### Formation energy and volume per atom for a set of crystals that contain tantalum

For 7 crystals that contain tantalum, the formation energy and volume per atom were calculated with r2SCAN using GPAW. The results are given below. The mean atomic mass is not a calculated result but follows from the formula.

| crystal | structure | formation energy (eV/atom) | volume per atom (Å³) | mean atomic mass (u) |
|---|---|---|---|---|
| TaNb5 | F-43m | 0.123 | 18.61 | 108 |
| TaRu | CsCl type | -0.303 | 15.81 | 141 |
| HfTiTa2Si8 | Cm | -0.396 | 15.10 | 68 |
| TaSi2 | P6_222 | -0.452 | 14.48 | 79 |
| Ta3AlC2 | P6_3/mmc | -0.683 | 13.23 | 99 |
| Ti2Ta2NbVC6 | Amm2 | -0.808 | 10.54 | 56 |
| TaVP2 | C2 | -0.919 | 14.68 | 73 |

Crystals with a higher formation energy tend to have a larger volume per atom. The tendency does not hold for Ta3AlC2 and TaVP2. Although Ta3AlC2 has the higher formation energy, -0.683 eV/atom compared with -0.919 eV/atom, its volume per atom of 13.23 Å³ is smaller than the 14.68 Å³ of TaVP2. The volume per atom ranges from 10.54 Å³ for Ti2Ta2NbVC6 to 18.61 Å³ for TaNb5.